## Results for films with (110) faces: work function and density of states near the Fermi level

For 8 films with (110) faces, the table shows work function and density of states near the Fermi level. These are results of PBEsol calculations run in GPAW.

| crystal | crystal structure | film | work function (eV) | DOS within 0.2 eV of the Fermi level (states/eV per atom) |
|---|---|---|---|---|
| K2AuHg3(110) | – | 9 Å, Au at the surface | 3.19 | 0.355 |
| Li2AgGe(110) | Heusler | 8.7 Å | 3.44 | 0.381 |
| LiBi(110) | P4/mmm | 7.1 Å | 4.17 | 0.464 |
| WMo6(110) | C2/m | 12.9 Å | 4.41 | 0.784 |
| AlCu(110) | P4/mmm | 6.0 Å | 4.51 | 0.346 |
| TaNiSi(110) | half-Heusler | 4.0 Å | 4.54 | 1.471 |
| WMo2(110) | I4/mmm | 8.9 Å | 4.79 | 0.837 |
| CoNiCu2(110) | Pmmm | 4.1 Å | 5.02 | 1.145 |

The work function ranges from 3.19 eV for K2AuHg3(110) to 5.02 eV for CoNiCu2(110). As a rule, though with exceptions, a crystal with a larger work function here also has a higher density of states near the Fermi level. AlCu(110) and Li2AgGe(110) are an exception. The work function of AlCu(110), 4.51 eV, exceeds that of Li2AgGe(110), 3.44 eV, yet the density of states near the Fermi level of AlCu(110) is lower: 0.346 states/eV per atom against 0.381 states/eV per atom.